Calculated values of substitution energy and distance to the site's neighbours for 9 tin-doped crystals follow. Method: PET-OMat-S. Program: UPET.

```
crystal       crystal structure                                                             defect  substitution energy (eV)  mean distance to neighbours (Å)
Al7As5P2                    R3m                                         Sn-doped, cell of 42 atoms                     2.377                            2.624
Zn2GaCuS4                 I-42m                                         Sn-doped, cell of 32 atoms                     1.659                            2.538
BiSbTe2Se                     –                                  Sn-doped, sheet, cell of 20 atoms                    -0.163                            3.070
GaInAsP                    Pmm2  Sn-doped, −1% biaxial strain in the (001) plane, cell of 32 atoms                     0.540                            2.597
Al5Ga2Sb2As5                R3m                                         Sn-doped, cell of 42 atoms                     1.131                            2.746
Al2TeSe                       –                                  Sn-doped, sheet, cell of 36 atoms                     0.638                            2.778
Sc2AlGaO6                    R3                                         Sn-doped, cell of 40 atoms                     1.460                            2.093
AlInO3                      R3c                                         Sn-doped, cell of 40 atoms                     4.821                            2.092
Ga2InBAs4                    Pm                                         Sn-doped, cell of 32 atoms                     0.686                            2.705
```

For Sn-doped AlInO3 the substitution energy is 4.821 eV, the highest substitution energy listed. For Sn-doped BiSbTe2Se it is -0.163 eV, the lowest substitution energy listed. In most cases, the distance to the site's neighbours is smaller where the substitution energy is higher. Sn-doped Al5Ga2Sb2As5 runs against this: its substitution energy is higher than that of Sn-doped GaInAsP (1.131 eV against 0.540 eV), yet its distance to the site's neighbours is larger (2.746 Å against 2.597 Å). The mean substitution energy is 2.085 eV among the 5 crystals that contain aluminium and 0.680 eV among the others. The defects considered are neutral, and atoms are exchanged with the pure elements.